**Table of Poisson's ratio and Debye temperature for crystals that contain magnesium**

Calculations with rigid-ion Morse, run in LAMMPS, provide the Poisson's ratio and Debye temperature of the 17 crystals that contain magnesium below.

| crystal | structure | Poisson's ratio | elastic Debye temperature (K) |
|---|---|---|---|
| Mg2GeSnO6 | Cm | 0.304 | 505.4 |
| Mg2SiGeO6 | R3 | 0.302 | 714.0 |
| Mg3Zn4O7 | Imm2 | 0.385 | 409.3 |
| MgCoO2 | R3m | 0.379 | 412.8 |
| MgZnO2 | P-4m2 | 0.385 | 415.4 |
| CaMgTi2O6 | Imm2 | 0.279 | 742.4 |
| Mg2Zn2SiSnO8 | Imm2 | 0.344 | 489.2 |
| Mg6ZnO7 | C2/m | 0.251 | 785.7 |
| MgZn2O3 | P3m1 | 0.385 | 401.0 |
| Mg3ZnSn2O8 | Pm | 0.322 | 485.4 |
| BaMg3O4 | Pm-3m | 0.253 | 497.4 |
| MgZn3Si2Ge2O12 | P1 | 0.252 | 428.7 |
| MgZnO2 | P4/mmm | 0.251 | 695.5 |
| Mg2Zn2SiGeO8 | Imm2 | 0.283 | 669.1 |
| Mg2Zn2SiSnO8 | C2/m | 0.311 | 549.9 |
| SrMg3O4 | Pm-3m | 0.253 | 611.7 |
| Mg4Zn3O7 | Cm | 0.251 | 711.2 |

The Debye temperature ranges from 401.0 K for MgZn2O3 to 785.7 K for Mg6ZnO7. The Poisson's ratio and the Debye temperature mostly run in opposite directions: a higher Poisson's ratio usually comes with a lower Debye temperature. Mg2SiGeO6 runs against this trend. Its Poisson's ratio is higher than that of MgZn3Si2Ge2O12 (0.302 against 0.252), yet its Debye temperature is higher (714.0 K against 428.7 K). Compare Mg2GeSnO6 and Mg2SiGeO6. Their Poisson's ratios almost agree, 0.304 against 0.302, but their Debye temperatures differ clearly, 505.4 K against 714.0 K.